Crystals of three elements and their minimum direct gaps

The table holds 6 crystals of three elements. It lists their minimum direct gaps. VASP 6.6.1 was used to compute these with r2SCAN. All structures had been relaxed with r2SCAN+rVV10 before this step. The mean atomic mass does not come from the calculations. The formula fixes it.

<table>
<tr><th>crystal</th><th>structure</th><th>minimum direct gap (eV)</th><th>mean atomic mass (u)</th></tr>
<tr><td>MgSnS2</td><td>P4/nmm</td><td>1.2</td><td>51.78</td></tr>
<tr><td>GeSb2Se4</td><td>R3m</td><td>0.3</td><td>90.29</td></tr>
<tr><td>GeSb2S4</td><td>R3m</td><td>0.2</td><td>63.48</td></tr>
<tr><td>AlBN2</td><td>C2/m</td><td>3.5</td><td>16.45</td></tr>
<tr><td>GeSiC2</td><td>R3m</td><td>1.5</td><td>31.18</td></tr>
<tr><td>GeSb2Te4</td><td>R3m</td><td>0.3</td><td>118.08</td></tr>
</table>

The minimum direct gap mostly falls as the mean atomic mass grows. A few crystals may break this pattern. An exception: GeSb2Te4 has a mean atomic mass of 118.08 u, above the 63.48 u of GeSb2S4. Its minimum direct gap, 0.3 eV, is larger than the 0.2 eV of GeSb2S4.